The mean nearest-neighbour distance and interlayer binding energy of sheets that contain sulfur

This section treats 8 sheets that contain sulfur. The table gives their mean nearest-neighbour distance and interlayer binding energy, each computed with rev-vdW-DF2 in Quantum ESPRESSO 7.5.

| crystal | form | mean nearest-neighbour distance (Å) | binding energy of the two layers (J/m²) |
|---|---|---|---|
| SnTeS | parallel, Te over Te | 2.76 | 0.31 |
| SnSeS | parallel, Se over Sn | 2.65 | 0.24 |
| In2SeS | parallel, S over a hollow | 2.61 | 0.25 |
| HfSeS | turned 180°, Se over S | 2.59 | 0.20 |
| TaS2 | parallel, S over a deeper S | 2.47 | 0.42 |
| MoSeS | parallel, S over a hollow | 2.45 | 0.35 |
| WS2 | parallel, S over W | 2.42 | 0.35 |
| NiSO | turned 180°, O over O | 2.05 | 0.60 |

NiSO shows the highest interlayer binding energy in the table (0.60 J/m²), while HfSeS shows the lowest (0.20 J/m²). A higher interlayer binding energy tends to go with a smaller mean nearest-neighbour distance in this table. Compare SnTeS with HfSeS. The interlayer binding energy of SnTeS is higher (0.31 J/m² against 0.20 J/m²), while its mean nearest-neighbour distance is larger (2.76 Å against 2.59 Å). If we separate the 4 crystals that contain selenium from the rest, their mean interlayer binding energy is 0.26 J/m², against 0.42 J/m² for the remainder.